# Tabulated formation energy, density and mean nearest-neighbour distance for crystals that contain sulfur

In the table that follows, 18 crystals that contain sulfur are listed together with their formation energy, density and mean nearest-neighbour distance, as calculated with SevenNet-l3i5+D3(BJ) in SevenNet. The column of mean atomic masses is derived from the formulae and does not depend on the calculations.

| crystal | formation energy (eV/atom) | mean atomic mass (u) | density (g/cm³) | mean nearest-neighbour distance (Å) |
|---|---|---|---|---|
| Mg8TeSeS6 (Cm) | -1.364 | 37 | 2.6 | 2.4624 |
| Mg2SeS (R3m) | -1.354 | 40 | 2.8 | 2.4687 |
| Al2GaIn3Se4S2 (Cm) | -0.584 | 71 | 4.5 | 2.4849 |
| ZrHfS4 (P2/m) | -1.663 | 66 | 5.0 | 2.5430 |
| CdS (NiAs type) | -0.601 | 72 | 5.9 | 2.7250 |
| TiSiS4 (P-4m2) | -0.881 | 34 | 2.6 | 2.2119 |
| AlGaAg2S4 (I-4) | -0.698 | 55 | 4.3 | 2.3308 |
| Sn2SeS3 (P3m1) | -0.488 | 69 | 4.8 | 2.6086 |
| GaInSeS (P-6m2) | -0.585 | 74 | 4.8 | 2.4948 |
| Sr4SeS3 (Pm-3m) | -2.252 | 66 | 3.9 | 3.0255 |
| MgZn3S4 (Pmc2_1) | -1.025 | 44 | 3.6 | 2.3421 |
| Hf2SnS6 (C2/m) | -1.305 | 74 | 5.6 | 2.5468 |
| BiSbTe2S (C2/m) | -0.222 | 124 | 6.7 | 2.8641 |
| Sb2S3 (R-3m) | -0.357 | 68 | 4.9 | 2.6973 |
| MgZn3S4 (Pmn2_1) | -1.025 | 44 | 3.6 | 2.3445 |
| ZrHf3S8 (Pmm2) | -1.486 | 74 | 6.1 | 2.5477 |
| Na2Sr2CS (P-6) | -0.390 | 44 | 3.5 | 2.7747 |
| Pt2SnS6 (P-31m) | -0.467 | 78 | 6.6 | 2.4283 |

In general, a higher density is accompanied by a higher mean atomic mass, although the relation is not strict. The tendency does not hold for ZrHfS4 and Al2GaIn3Se4S2. Here ZrHfS4 has the higher density (5.0 g/cm³, against 4.5 g/cm³ for Al2GaIn3Se4S2), but its mean atomic mass, 66 u, is lower than the 71 u found for Al2GaIn3Se4S2. That Al2GaIn3Se4S2 is less dense than ZrHfS4, although its atoms are heavier, is due to the greater room they occupy. Each atom in Al2GaIn3Se4S2 takes up 26.0 Å³ on average, as against 21.9 Å³ in ZrHfS4. A mean density of 3.1 g/cm³ is obtained for the 4 crystals that contain magnesium, as compared with 4.9 g/cm³ for the others.